For 9 crystals of three elements, the table gives the minimum direct gap and maximum zone-centre phonon frequency without LO shift as calculated with PBEsol in Quantum ESPRESSO 7.5.

| crystal | structure | minimum direct gap (eV) | max. phonon at Γ, no LO shift (cm⁻¹) |
|---|---|---|---|
| CaHfN2 | P4/nmm | 1.787 | 749 |
| YAlN2 | R3m | 2.490 | 708 |
| YGa2N3 | I-4m2 | 1.630 | 646 |
| Rb2Pt3S4 | Fmmm | 1.448 | 391 |
| MgZnS2 | R3m | 2.357 | 362 |
| GaIn2P3 | P3m1 | 0.529 | 358 |
| MgHgTe2 | R3m | 0.226 | 243 |
| Ga2CdTe4 | I-4 | 1.112 | 217 |
| Ba2SbCl | R-3m | 0.858 | 123 |

YAlN2 has the largest minimum direct gap in the table (2.490 eV), and MgHgTe2 has the smallest minimum direct gap (0.226 eV). Crystals with a larger minimum direct gap tend to have a higher maximum zone-centre phonon frequency without LO shift. Compared with YGa2N3, MgZnS2 has the larger minimum direct gap (2.357 eV against 1.630 eV), yet its maximum zone-centre phonon frequency without LO shift is lower, at 362 cm⁻¹ against 646 cm⁻¹.